# Films with (010) faces: density of states near the Fermi level and work function

The table lists the density of states near the Fermi level and work function of 14 films with (010) faces, calculated with LDA in SIESTA. Relaxation of the structures was done first, with PBE.

```
crystal,crystal structure,film,DOS within 0.2 eV of the Fermi level (states/eV per atom),work function (eV)
Hf2TiCN2(010),Imm2,4.5 Å,0.40,2.66
ZrSi(010),Pnma,7.6 Å,0.48,3.52
LiZrNbCu(010),Pmm2,6.5 Å,1.04,3.70
Na2Au2GePb(010),Cm,9.3 Å,0.35,3.71
Hf3CoPd2Ge3(010),Amm2,17.7 Å,0.53,3.74
TaNbCN(010),Cm,4.5 Å,0.69,4.00
NbSn2(010),Fddd,9.9 Å,0.68,4.02
Al6Co(010),Immm,9.4 Å,0.51,4.31
TaVH(010),Fdd2,6.8 Å,0.79,4.42
CuAuSn2(010),Imm2,16.0 Å,0.51,4.51
TiTaSi4(010),P2_1/m,5.4 Å,0.51,4.58
Ta2AsP(010),Imm2,5.1 Å,0.79,4.59
TiTaO4(010),Cmmm,10.2 Å,0.52,4.60
TaWO4(010),Cmmm,7.1 Å,0.46,5.56
```

In this table, density of states near the Fermi level and work function show no clear relation.